# Change in volume per atom and density of states near the Fermi level of point defects in crystals that contain titanium

Here we have 10 point defects in crystals that contain titanium, and for each one the table lists the change in volume per atom and density of states near the Fermi level, which we calculated with LDA in CP2K.

| crystal | crystal structure | defect | change in volume (%) | DOS within 0.4 eV of the Fermi level (states/eV per atom) |
|---|---|---|---|---|
| Ti2SiGe | C2/m | 14.3% As | 1.3 | 0.622 |
| Ti2TeSe2S | P-3m1 | 8.33% P | −0.4 | 0.594 |
| Ti4Ni4Si3Ge | Pm | 12.5% Sc | 1.4 | 0.567 |
| Zr4Ti4N5 | P-4m2 | 10% C | 0.6 | 0.556 |
| Ti2O | CdI2 type | S-doped, cell of 27 atoms | 3.7 | 0.482 |
| TiH2 | I4/mmm | 6.25% O | 3.6 | 0.417 |
| Zr3Ti4N7 | Immm | 12.5% Sn | 2.3 | 0.395 |
| TiMoS4 | P-6m2 | P-doped, cell of 24 atoms | −0.7 | 0.358 |
| ZrTiSi2 | Pmn2_1 | 25% Ge | 1.5 | 0.353 |
| Ti2Se3S | P3m1 | As-doped, cell of 24 atoms | −1.1 | 0.341 |

Change in volume per atom and density of states near the Fermi level don't seem to be connected in any clear way for these crystals. Among these crystals, S-doped Ti2O has the largest change in volume per atom, 3.7 %, while As-doped Ti2Se3S has the smallest, −1.1 %.